### Calculated Drude plasma energy and formation energy of crystals that contain silver

Below are calculated values of Drude plasma energy and formation energy for 6 crystals that contain silver. All calculations used PBEsol in VASP 6.6.1.

| crystal | structure | Drude plasma energy (eV) | formation energy (eV/atom) |
|---|---|---|---|
| AgMo | Pmma | 5.342 | 0.480 |
| AgRh3 | Cu3Au type | 6.212 | 0.298 |
| Ga3Ag2 | P-3m1 | 7.842 | 0.048 |
| GaCuAg | P3m1 | 8.483 | 0.018 |
| InAg | C2/m | 8.982 | 0.009 |
| Zn3Ag | Imm2 | 8.807 | -0.050 |

The Drude plasma energy and the formation energy tend to move in opposite directions. Where the Drude plasma energy is higher, the formation energy is mostly lower. One exception is InAg against Zn3Ag: InAg has the higher Drude plasma energy (8.982 eV against 8.807 eV), yet its formation energy is higher (0.009 eV/atom against -0.050 eV/atom). Of all entries, AgMo has the highest formation energy (0.480 eV/atom). The lowest belongs to Zn3Ag (-0.050 eV/atom).